# Change in volume per atom and distance to the site's neighbours of point defects in crystals that contain gallium

Calculated with PBEsol in VASP 6.6.1: change in volume per atom and distance to the site's neighbours for 11 point defects in crystals that contain gallium.

```json
[
  {"crystal": "GaAlSb2", "crystal structure": "P3m1", "defect": "C-doped, cell of 36 atoms", "change in volume (%)": -4.52, "mean distance to neighbours (Å)": 2.046},
  {"crystal": "Nb3Ga2", "crystal structure": "P4/mbm", "defect": "Hf-doped, cell of 30 atoms", "change in volume (%)": 0.62, "mean distance to neighbours (Å)": 2.729},
  {"crystal": "Ga2CuSiN4", "crystal structure": "P-6m2", "defect": "Al-doped, cell of 32 atoms", "change in volume (%)": 1.32, "mean distance to neighbours (Å)": 1.985},
  {"crystal": "Al3Ga3AsP5", "crystal structure": "P3m1", "defect": "20% Si", "change in volume (%)": 1.39, "mean distance to neighbours (Å)": 2.466},
  {"crystal": "Ga3PN2", "crystal structure": "R3", "defect": "Sn-doped, cell of 24 atoms", "change in volume (%)": 3.02, "mean distance to neighbours (Å)": 2.337},
  {"crystal": "Ti5Ga4", "crystal structure": "P6_3/mcm", "defect": "5% Hf", "change in volume (%)": 0.97, "mean distance to neighbours (Å)": 2.933},
  {"crystal": "Ga6AsP5", "crystal structure": "P3m1", "defect": "20% Si", "change in volume (%)": 1.25, "mean distance to neighbours (Å)": 2.435},
  {"crystal": "GaAlN2", "crystal structure": "P3m1", "defect": "C-doped, −2% biaxial strain in the (0001) plane, cell of 36 atoms", "change in volume (%)": 0.71, "mean distance to neighbours (Å)": 1.935},
  {"crystal": "ScGaBi2O6", "crystal structure": "R3", "defect": "Cd-doped, cell of 40 atoms", "change in volume (%)": -1.36, "mean distance to neighbours (Å)": 2.407},
  {"crystal": "GaBSb2", "crystal structure": "R3m", "defect": "25% Sn", "change in volume (%)": 3.30, "mean distance to neighbours (Å)": 2.741},
  {"crystal": "GaIn3As4", "crystal structure": "R3m", "defect": "Si-doped, cell of 32 atoms", "change in volume (%)": 0.26, "mean distance to neighbours (Å)": 2.471}
]
```

No clear relation between distance to the site's neighbours and change in volume per atom shows in this table. Distance to the site's neighbours averages 2.086 Å over the 3 crystals that contain nitrogen and 2.529 Å over the remaining ones.